## Results for crystals that contain vanadium, degree of spin polarisation near the Fermi level and net spin moment per atom

With LDA in GPAW with local orbitals, the degree of spin polarisation near the Fermi level and net spin moment per atom were calculated for 10 crystals that contain vanadium. The results are listed in the table. The crystal structures were relaxed beforehand with rev-vdW-DF2. This is a different method. The mean atomic mass is not a result of the calculations. It follows from the formula.

| crystal | structure | degree of spin polarisation (%) | mean atomic mass (u) | net moment per atom (μB) |
|---|---|---|---|---|
| NbVSe2S2 | P3m1 | 1.82 | 61 | 0.113 |
| ZrVSe2S2 | P-3m1 | 38.26 | 61 | 0.151 |
| TiVPtSe6 | P3m1 | 44.27 | 85 | 0.122 |
| ZrVPtSe6 | P3m1 | 62.02 | 90 | 0.131 |
| HfVPtSe6 | P3m1 | 65.66 | 100 | 0.130 |
| VSn2S6 | P-3m1 | 86.33 | 53 | 0.114 |
| VGe2SbTe5 | P3m1 | 93.01 | 106 | 0.226 |
| VCuP2Se6 | C2 | 96.87 | 65 | 0.200 |
| VAgP2Se6 | C2 | 99.97 | 69 | 0.200 |
| LiVP2Se6 | C2 | 99.99 | 59 | 0.200 |

At the top of the range in net spin moment per atom stands VGe2SbTe5, with 0.226 μB. At the bottom stands NbVSe2S2, with 0.113 μB. The degree of spin polarisation near the Fermi level and the net spin moment per atom tend to rise together. A higher degree of spin polarisation near the Fermi level is mostly found with a larger net spin moment per atom. VSn2S6 is an exception. Its degree of spin polarisation near the Fermi level is higher than that of ZrVSe2S2 (86.33 % against 38.26 %). Yet its net spin moment per atom, 0.114 μB, is smaller than that of ZrVSe2S2, 0.151 μB. VAgP2Se6 and VGe2SbTe5 form a further exception. Degree of spin polarisation near the Fermi level: 99.97 % for VAgP2Se6, 93.01 % for VGe2SbTe5. So the higher degree of spin polarisation near the Fermi level belongs to VAgP2Se6. Net spin moment per atom: 0.200 μB for VAgP2Se6, 0.226 μB for VGe2SbTe5. Against the tendency, the net spin moment per atom of VAgP2Se6 is smaller. The crystals that contain phosphorus number 3. A mean net spin moment per atom of 0.200 μB is found for them, against 0.141 μB for the rest.